**Table of net spin moments per atom for crystals that contain vanadium**

We calculate the net spin moments per atom of 12 crystals that contain vanadium. We use r2SCAN and run the calculations in VASP. The table below shows the results. We take the structures as relaxed with PBE+U. The column of mean atomic mass needs no calculation. The formula determines it.

| crystal | structure | net moment per atom (μB) | mean atomic mass (u) |
|---|---|---|---|
| Li2VF6 | P4_2/mnm | 0.11 | 20 |
| V2Fe2O3F9 | P1 | 0.06 | 27 |
| VTl3F8 | Cmcm | 0.00 | 68 |
| KVWO6 | Ima2 | 0.00 | 41 |
| Sr4V2Fe7O17 | C2 | 0.27 | 37 |
| Rb2LiV3F12 | R-3m | 0.33 | 31 |
| VNiAuF6 | P4_2nm | 0.44 | 47 |
| Cs2V2Cr2O9 | P1 | 0.40 | 41 |
| VCrCoO4 | Imma | 0.29 | 32 |
| VCrO3 | R3c | 0.20 | 30 |
| LiVSnF6 | P312 | 0.22 | 32 |
| Rb2KVF6 | I4/mmm | 0.00 | 37 |

The 3 crystals that contain chromium have a mean net spin moment per atom of 0.30 μB. The others have a mean of 0.16 μB. The mean atomic mass neither rises nor falls in any clear way with the net spin moment per atom here. Calculations like these leave open whether each crystal can actually be made. A few may exist only on paper.